Listed below are the formation energy, elastic constant C11 and elastic constant C44 of 12 crystals that contain silicon. None of the values is taken from experiment: each was calculated with PET-OMat-S+D3(BJ), with UPET used for the runs.

```
crystal        structure  formation energy (eV/atom)  C11 (GPa)  C44 (GPa)
Si2SeS3            P-3m1                     -0.6173      183.4          4
Ga2CdSiAs4         I-42m                     -0.1657       97.4         44
MgSiP2             I-42d                     -0.4177      127.8         53
Hf3Si3N8            R-3m                     -1.2101      342.7         64
MgSiN2              P3m1                     -1.0045      295.4         65
HfPtSi      half-Heusler                     -0.9996      247.6         82
Si3N4             P6_3/m                     -1.2776      408.4         95
Si3PbC4             P3m1                      0.3345      345.6         98
VCoSi       half-Heusler                     -0.5579      321.2         99
Si3SnC4             P3m1                      0.0788      377.4        125
Si7SnC8             P3m1                     -0.1017      435.1        129
Si3N4              I-43d                     -1.2080      398.7        219
```

Of the crystals listed, Si7SnC8 has the highest elastic constant C11 (435.1 GPa), while Ga2CdSiAs4 has the lowest elastic constant C11 (97.4 GPa). On the whole, a higher elastic constant C11 is accompanied by a higher elastic constant C44, though some exceptions occur. Exceptions do occur. For Hf3Si3N8, an elastic constant C11 of 342.7 GPa is found together with an elastic constant C44 of 64 GPa, and for HfPtSi, an elastic constant C11 of 247.6 GPa together with an elastic constant C44 of 82 GPa. Thus Hf3Si3N8 has the higher elastic constant C11, but its elastic constant C44 is lower. The 3 crystals that contain carbon have a mean elastic constant C11 of 386.0 GPa, whereas the mean for the others is 269.2 GPa.